**Results for films with (100) faces that contain copper: surface energy, work function and mean nearest-neighbour distance**

This brief records the surface energy, work function and mean nearest-neighbour distance calculated for 6 films with (100) faces that contain copper. All values came from PBEsol calculations run in SIESTA.

```
crystal      crystal structure   film  surface energy (J/m²)  work function (eV)  mean nearest-neighbour distance (Å)
TiCu(100)               P4/nmm  4.6 Å                    2.5               3.148                                 2.54
AlCuAg(100)               I4mm  6.3 Å                    1.7               3.807                                 2.56
ZnCu2(100)              I4/mmm  3.9 Å                    2.1               3.936                                 2.49
CuAuSn(100)             I4/mmm  8.1 Å                    1.2               4.373                                 2.64
Ni2Cu3(100)               C2/m  7.2 Å                    2.9               4.570                                 2.41
Cu3Sn(100)                Pmmn  6.5 Å                    1.4               4.590                                 2.60
```

Across the table, the mean nearest-neighbour distance ranged from 2.41 Å for Ni2Cu3(100) to 2.64 Å for CuAuSn(100). Where the mean nearest-neighbour distance was larger, the surface energy was usually lower. TiCu(100) (mean nearest-neighbour distance 2.54 Å, surface energy 2.5 J/m²) and ZnCu2(100) (mean nearest-neighbour distance 2.49 Å, surface energy 2.1 J/m²) did not fit: the crystal with the larger mean nearest-neighbour distance had the higher surface energy.